Table of bulk modulus, Young's modulus, volume per atom and minimum direct gap for crystals that contain barium

These are my LDA results from SIESTA 5.4.2 for 15 crystals that contain barium, listing the bulk modulus, Young's modulus, volume per atom and minimum direct gap of each.

```
crystal                    bulk modulus (GPa)  Young's modulus (GPa)  volume per atom (Å³)  minimum direct gap (eV)
BaSrH4 (P4/mmm)                            37                   55.5                17.766                      0.6
Ba4Bi2O (I4/mmm)                           42                   56.5                34.859                      0.6
BaNa2S2 (P-3m1)                            42                   59.3                25.602                      3.0
BaLi2S2 (P-3m1)                            44                   70.5                21.609                      2.9
BaSnO2 (P4mm)                              73                   92.9                17.218                      1.0
BaAg2S2 (P-3m1)                            76                   60.8                22.178                      1.0
KBa2BrO6 (Fm-3m)                           97                  127.3                14.323                      1.4
Ba2NaBrO6 (Fm-3m)                         104                  162.0                13.151                      0.5
Ba2LiBrO6 (Fm-3m)                         108                  156.3                12.510                      0.2
Ba2BiAsO6 (Fm-3m)                         145                  186.4                14.223                      2.2
BaSnO3 (cubic perovskite)                 160                  265.6                13.904                      1.1
Ba2ZrSnO6 (P4/mmm)                        167                  261.6                14.108                      2.5
Ba2TiSnO6 (Fm-3m)                         178                  282.3                13.050                      3.0
BaTiO3 (cubic perovskite)                 197                  318.1                12.279                      1.9
BaSiO3 (cubic perovskite)                 208                  362.4                10.607                      1.8
```

The Young's modulus ranges from 55.5 GPa for BaSrH4 up to 362.4 GPa for BaSiO3. In general, the bulk modulus and the Young's modulus go up together here. Where the bulk modulus is higher, the Young's modulus tends to be higher too. It doesn't hold for every pair. For BaAg2S2 I get a bulk modulus of 76 GPa and a Young's modulus of 60.8 GPa, for BaLi2S2 a bulk modulus of 44 GPa and a Young's modulus of 70.5 GPa, so BaAg2S2 has the higher bulk modulus but its Young's modulus is lower.